# Mean nearest-neighbour distance and minimum direct gap of crystals of four elements

For 18 crystals of four elements, the mean nearest-neighbour distance and minimum direct gap were computed at the PBE level in the unnamed code and are listed here. We did not compute the mean atomic mass. It was obtained from the chemical formula.

```
crystal,structure,mean nearest-neighbour distance (Å),mean atomic mass (u),minimum direct gap (eV)
GaInCu2S4,I-4,2.34,55,0.291
Cd2PbSe2S,P-3m1,2.87,104,0.944
CsCuAuBr3,Ama2,2.69,106,1.052
CaCdPF,P4/nmm,2.55,51,1.141
YInPb2Te5,P2_1,2.96,140,1.153
SrCdPF,P4/nmm,2.62,63,1.209
Ti2SnPbO6,P4/mmm,2.14,52,1.329
Al2Ga3AsP4,R3m,2.39,46,1.333
YSc4GaN6,C2,2.23,35,1.343
VPb2SbO6,Amm2,1.94,68,1.611
ScAlBi2O6,P-6m2,2.06,59,1.635
SrZr2SnO6,P4/mmm,2.26,48,2.845
Ba2SiN2Cl2,C2/m,2.38,57,2.998
YTaPb2O6,Amm2,2.06,78,3.157
Ba2LuSbO6,Fm-3m,2.23,67,3.268
Y2TaPO8,Cm,1.88,43,3.333
Y2TaSbO8,Cm,2.02,51,3.634
Sc2AlInO6,R3,2.00,33,3.675
```

In most cases, the crystals with the larger mean nearest-neighbour distance showed the smaller minimum direct gap. Ba2SiN2Cl2 and Ti2SnPbO6 went against the tendency. The mean nearest-neighbour distance was larger for Ba2SiN2Cl2 (2.38 Å) than for Ti2SnPbO6 (2.14 Å), while the minimum direct gap of Ba2SiN2Cl2 (2.998 eV) was larger than that of Ti2SnPbO6 (1.329 eV). Ba2LuSbO6 and VPb2SbO6 also went against the trend: Ba2LuSbO6 had the larger mean nearest-neighbour distance (2.23 Å against 1.94 Å), yet its minimum direct gap was larger than that of VPb2SbO6 (3.268 eV against 1.611 eV).